Below are the transverse speed of sound, lattice parameter b and shear modulus of 7 crystals of space group P2/m that contain palladium. All values were calculated with EAM using LAMMPS 22 Jul 2025.

<table>
<tr><th>crystal</th><th>transverse speed of sound (km/s)</th><th>b (Å)</th><th>shear modulus (GPa)</th></tr>
<tr><td>CoPd2Pt</td><td>2.258</td><td>2.70</td><td>71</td></tr>
<tr><td>Co4Ni8PdPt</td><td>2.562</td><td>2.55</td><td>67</td></tr>
<tr><td>Co3Ni4Pd</td><td>2.638</td><td>3.57</td><td>65</td></tr>
<tr><td>FeNiPdPt</td><td>1.991</td><td>2.66</td><td>53</td></tr>
<tr><td>FeCoNiPd</td><td>2.340</td><td>2.60</td><td>52</td></tr>
<tr><td>FeNiPd2</td><td>2.212</td><td>2.67</td><td>50</td></tr>
<tr><td>Fe2CoPd</td><td>2.241</td><td>2.62</td><td>47</td></tr>
</table>

As far as this table goes, the lattice parameter b and the shear modulus look unrelated. Averaged over the 4 crystals that contain iron, the lattice parameter b is 2.64 Å. The other crystals average 2.94 Å. None of the other crystals reaches the lattice parameter b of Co3Ni4Pd, which is 3.57 Å, and none goes below that of Co4Ni8PdPt, which is 2.55 Å.